Listed below are the lattice parameter c and mean nearest-neighbour distance of 17 crystals of space group I-42d that contain sulfur, as calculated with r2SCAN in VASP 6.6.1.

| crystal | c (Å) | mean nearest-neighbour distance (Å) |
|---|---|---|
| Mg2TeS | 11.993 | 2.55 |
| TlAgS2 | 11.701 | 2.55 |
| NaInS2 | 10.070 | 2.54 |
| MgHgS2 | 11.637 | 2.48 |
| SnS2 | 9.895 | 2.41 |
| CdZnS2 | 11.123 | 2.39 |
| TlCuS2 | 11.255 | 2.37 |
| ScCuS2 | 11.341 | 2.36 |
| AlAgS2 | 10.340 | 2.33 |
| Cu2TeS | 10.981 | 2.31 |
| GaCuS2 | 10.510 | 2.29 |
| AlCuS2 | 10.465 | 2.27 |
| TiS2 | 10.062 | 2.27 |
| GeS2 | 9.038 | 2.23 |
| ZnBeS2 | 10.138 | 2.17 |
| Al2CS | 9.676 | 2.06 |
| CuBS2 | 9.034 | 2.03 |

In most cases, the crystal with the larger mean nearest-neighbour distance also has the larger lattice parameter c. An exception: SnS2 has a mean nearest-neighbour distance of 2.41 Å and GaCuS2 one of 2.29 Å, so the mean nearest-neighbour distance of SnS2 is larger. Even so, the lattice parameter c of SnS2 (9.895 Å) is smaller than that of GaCuS2 (10.510 Å).